Density, effective electron mass and formation energy for a set of crystals that contain tin

HSE06 calculations performed in the unnamed plane-wave code provide the density, effective electron mass and formation energy of the 6 crystals that contain tin collected here.

```
crystal,structure,density (g/cm³),electron mass (mₑ),formation energy (eV/atom)
SiSnPb2P4,I-4,5.728,0.29,0.0645
CdCu2SnSe2S2,Fmm2,5.208,0.12,-0.5179
ZnAg2SnSe3S,Cm,5.396,0.12,-0.4640
Cs4Sn4BrCl11,Pm,3.616,0.90,-1.4923
Si2Ge3SnN8,Pm,4.878,0.33,-0.3262
Si3Ge2SnN8,Pm,4.572,0.37,-0.4778
```

A higher density is, for most entries, accompanied by a smaller effective electron mass. This does not apply to every pair. SiSnPb2P4 has a higher density than CdCu2SnSe2S2 (5.728 g/cm³ and 5.208 g/cm³) and nevertheless a larger effective electron mass (0.29 mₑ and 0.12 mₑ). SiSnPb2P4 and Cs4Sn4BrCl11 mark the two ends of the density range, at 5.728 g/cm³ and 3.616 g/cm³ respectively.